## Density, maximum zone-centre phonon frequency without LO shift and minimum optical phonon frequency of crystals of space group R-3m that contain selenium

For 14 crystals of space group R-3m that contain selenium, the table gives density, maximum zone-centre phonon frequency without LO shift and minimum optical phonon frequency as calculated with PBEsol in the unnamed code.

\begin{tabular}{lrrr}
\hline
crystal & density (g/cm³) & max. phonon at Γ, no LO shift (cm⁻¹) & min. optical phonon at Γ (cm⁻¹) \\
\hline
AlCuSe2 & 4.8 & 373.5 & 72.95 \\
Sc2TeSe & 5.6 & 257.0 & 123.10 \\
Ge8Te4SeS3 & 5.8 & 183.7 & -108.66 \\
GeSnSe2 & 6.1 & 157.4 & -41.98 \\
ScTlSe2 & 6.8 & 264.4 & 48.84 \\
InCuSe2 & 7.1 & 164.1 & 57.11 \\
SnPbSe2 & 7.3 & 141.6 & 41.37 \\
Sn2Pb3Se5 & 7.6 & 154.2 & 34.69 \\
GaTlSe2 & 7.6 & 196.0 & 44.88 \\
GeBi2Te2Se2 & 7.8 & 162.3 & 35.36 \\
ZnPbSe2 & 7.8 & 162.8 & 27.44 \\
ErTlSe2 & 8.0 & 149.9 & 46.03 \\
SnPb6Se7 & 8.1 & 152.8 & 25.89 \\
TlBiSe2 & 8.2 & 144.3 & 45.51 \\
\hline
\end{tabular}

- A tendency is clear: where the maximum zone-centre phonon frequency without LO shift is higher, the density is mostly lower.
- Compare GaTlSe2 with GeSnSe2: GaTlSe2 has the higher maximum zone-centre phonon frequency without LO shift, 196.0 cm⁻¹ against 157.4 cm⁻¹, and still its density (7.6 g/cm³) is higher than that of GeSnSe2 (6.1 g/cm³).
- Looking at the density alone, the range runs from 4.8 g/cm³ for AlCuSe2 to 8.2 g/cm³ for TlBiSe2.

Where the table gives a phonon frequency below zero, that frequency is in fact imaginary, so the structure cannot be stable in this form.